**Crystals of space group R3m compared by mean nearest-neighbour distance, minimum direct gap and density**

Below are 16 crystals of space group R3m. For each, mean nearest-neighbour distance, minimum direct gap and density were computed with r2SCAN+D4 in the unnamed code.

| crystal | mean nearest-neighbour distance (Å) | minimum direct gap (eV) | density (g/cm³) |
|---|---|---|---|
| Mg5SeS4 | 2.4526 | 3.46 | 2.358 |
| RbLiBrCl | 2.8888 | 4.99 | 3.163 |
| GaAlP2 | 2.3581 | 2.35 | 3.260 |
| MgTe | 2.7890 | 3.20 | 3.772 |
| ZnS | 2.3249 | 2.78 | 4.178 |
| AlBAs2 | 2.1778 | 0.91 | 4.298 |
| Ga5As2P3 | 2.3681 | 1.64 | 4.684 |
| Ga5SbAsP3 | 2.3916 | 0.19 | 4.800 |
| Mg2Zn3Te5 | 2.6741 | 1.97 | 4.851 |
| Ga7As6P | 2.4215 | 1.18 | 5.198 |
| ZnSe | 2.4437 | 1.96 | 5.328 |
| GaBAs2 | 2.1713 | 0.65 | 5.331 |
| In7As6P | 2.6160 | 0.23 | 5.478 |
| Sb2TeSeS | 2.8231 | 0.85 | 5.704 |
| CdHgS2 | 2.5419 | 0.53 | 6.161 |
| BiSbTe3 | 3.0619 | 0.53 | 6.932 |

In this table the mean nearest-neighbour distance neither rises nor falls with the density in any clear way. No crystal in the table exceeds BiSbTe3 in mean nearest-neighbour distance, at 3.0619 Å. None falls below GaBAs2, at 2.1713 Å.